**Calculated minimum optical phonon frequency and volume per atom of crystals that contain tantalum**

Table 1 lists the minimum optical phonon frequency and volume per atom of 15 crystals that contain tantalum. I calculated all values with MACE-MPA-0 in MACE 0.3.16.

```
crystal,structure,min. optical phonon at Γ (cm⁻¹),volume per atom (Å³)
Ta5CrC6,Cmmm,-63.06,10.8
TaSi7C8,R3m,62.09,11.0
TiTa8AlC6,P-6m2,29.81,12.9
Ta2Co3PtRu2,C2/m,39.45,13.8
TaNbSiC,Pmm2,70.35,14.5
TaAlCu,Cmmm,90.20,15.0
TiTaSi2,Immm,49.66,15.1
ZrTa7Si8,Pmmm,-76.97,15.8
TaVW2,P4/mmm,130.12,16.0
TaNb3P4,C2/m,-115.97,16.3
Zr3Ta3Mo2Si4,Amm2,71.70,16.7
TaNbW2,P2/m,126.61,17.0
TiTa2,cubic Laves,40.69,19.2
TaSbSe4,Cmmm,-74.50,27.4
TaVSe5,I4mm,-60.85,37.4
```

Knowing the minimum optical phonon frequency of a crystal here gives no clear indication of its volume per atom. When reading the phonon frequencies in the table, a negative sign should be taken to mean an imaginary frequency. I take such a result to indicate that the structure is not stable as given.